Calculations with FLEUR at the WC level supply the minimum direct gaps of the 11 crystals that contain gallium assembled in the table. Before these calculations, all structures were relaxed using r2SCAN. The mean atomic mass requires no calculation, since it is fixed by the formula of each crystal.

```
crystal,minimum direct gap (eV),mean atomic mass (u)
RbHf2GaO6 (P4/mmm),1.748,61
GaN (NiAs type),1.693,42
GaAlP2 (P-4m2),1.555,40
AlGa3P4 (P-43m),1.531,45
Sc3GaN4 (R-3m),1.507,33
ScGa2In3N6 (C2/m),1.467,51
Ga2AsP (P-4m2),0.962,61
Ga4As3P (Amm2),0.618,67
GaInS3 (R3c),0.384,56
GaAs (zinc blende),0.341,72
GaAgSe2 (I-42d),0.232,84
```

The data suggest that the mean atomic mass is generally lower in crystals whose minimum direct gap is larger. One departure from the trend concerns RbHf2GaO6 and Sc3GaN4. Although the minimum direct gap of RbHf2GaO6 is larger, at 1.748 eV compared with 1.507 eV, its mean atomic mass is higher, 61 u against 33 u. Of the crystals in the table, RbHf2GaO6 has the largest minimum direct gap, at 1.748 eV, while GaAgSe2 has the smallest, at 0.232 eV.